## Films that contain tellurium: band gap and electron affinity

The table lists the band gap and electron affinity of 12 films that contain tellurium, all calculated with PBEsol in VASP.

| crystal | crystal structure | film | band gap (eV) | electron affinity (eV) |
|---|---|---|---|---|
| Zn4TeS3(11-20) | P3m1 | 3.9 Å | 2.9 | 3.03 |
| TeO2(101) | P4_32_12 | 8.1 Å | 2.3 | 3.76 |
| Zn3TeSeS(100) | Imm2 | 4.0 Å | 1.9 | 3.30 |
| MgCd2Te2Se(010) | Cm | 6.7 Å | 1.8 | 3.73 |
| Sr5TeSe4(100) | I4/m | 19.9 Å | 1.8 | 2.63 |
| KNaLi2Te2(110) | Pmma | 7.0 Å | 1.8 | 2.67 |
| ZnTe(10-10) | – | 11 Å, Te at the surface | 1.7 | 3.50 |
| MgZnHgTe3(11-20) | P3m1 | 9.0 Å | 1.4 | 3.89 |
| Mg4HgTe5(100) | I-4 | 15.3 Å | 0.8 | 4.82 |
| GeSnTeS(11-20) | R3m | 8.2 Å | 0.7 | 4.05 |
| In2CuAgTe2Se2(100) | C2 | 12.2 Å | 0.6 | 4.33 |
| TiRuTe(110) | half-Heusler | 8.6 Å | 0.3 | 3.84 |

The largest band gap belongs to Zn4TeS3(11-20), at 2.9 eV, and the smallest band gap to TiRuTe(110), at 0.3 eV. Band gap and electron affinity roughly move against each other: where the band gap is larger, the electron affinity is mostly smaller. The trend fails for TeO2(101) and Sr5TeSe4(100). TeO2(101) leads in band gap, 2.3 eV to 1.8 eV, and yet its electron affinity of 3.76 eV is larger than the 2.63 eV of Sr5TeSe4(100).